Results for crystals of space group Pm: formation energy and Young's modulus

The values in this table come from SevenNet-0 calculations in SevenNet and cover the formation energy and Young's modulus of 12 crystals of space group Pm.

| crystal | formation energy (eV/atom) | Young's modulus (GPa) |
|---|---|---|
| Cu3Ag3Sn2 | 0.0275 | 42 |
| AlIn5P6 | −0.2800 | 74 |
| Al3BAs2P2 | −0.3308 | 91 |
| Al3GaSbAs2P | −0.4027 | 72 |
| Ni2PdPtGe4 | −0.4037 | 76 |
| Ni8Si7Ge | −0.4850 | 103 |
| HfTiW2Si4 | −0.5323 | 108 |
| NiPdPt2Si4 | −0.5977 | 98 |
| Ni3Pd2Pt2IrSi4 | −0.6260 | 78 |
| Ti3Co2NiSiGe2 | −0.7325 | 143 |
| Al4CoNiPt2 | −0.7618 | 80 |
| Si2GeSnO8 | −2.0629 | 335 |

Crystals with a higher Young's modulus mostly have a lower formation energy. The tendency does not hold between HfTiW2Si4 and Al4CoNiPt2: the Young's modulus is 108 GPa for HfTiW2Si4 and 80 GPa for Al4CoNiPt2, but the formation energy is −0.5323 eV/atom for HfTiW2Si4 and −0.7618 eV/atom for Al4CoNiPt2, so HfTiW2Si4 has the higher formation energy. The formation energy ranges from −2.0629 eV/atom for Si2GeSnO8 to 0.0275 eV/atom for Cu3Ag3Sn2.